Calculated mean nearest-neighbour distance and minimum direct gap for films that contain indium

Each row of the table is one of 12 films that contain indium, and the columns give the mean nearest-neighbour distance and minimum direct gap. All values come from calculations with PBEsol, run in VASP.

```
crystal	crystal structure	film	mean nearest-neighbour distance (Å)	minimum direct gap (eV)
InTe(110)	C2/m	12.4 Å	2.8986	0.62
InTlSe2(101)	I4/mcm	7.8 Å	2.6852	1.54
Al2GaInSb4(11-20)	R3m	4.4 Å	2.6443	1.34
AlIn3P4(11-20)	P3m1	4.1 Å	2.4149	2.04
GaInP2(11-20)	R3m	8.0 Å	2.3830	1.58
In3As2N(11-20)	P3m1	4.0 Å	2.3284	1.48
CsInO2(11-20)	P6_3/mmc	3.4 Å	2.2568	2.34
YSc2In3N6(100)	C2/m	7.0 Å	2.2499	1.72
InBSbP(11-20)	P3m1	7.8 Å	2.1467	0.96
InBAsP(100)	Pmn2_1	3.7 Å	2.0705	1.63
AlGaIn4N6(010)	Cm	5.1 Å	1.9823	0.32
AlInO3(11-20)	R3c	5.2 Å	1.9122	1.64
```

The mean nearest-neighbour distance does not follow the minimum direct gap in any clear way here. The largest mean nearest-neighbour distance in the table belongs to InTe(110), at 2.8986 Å. The smallest belongs to AlInO3(11-20), at 1.9122 Å.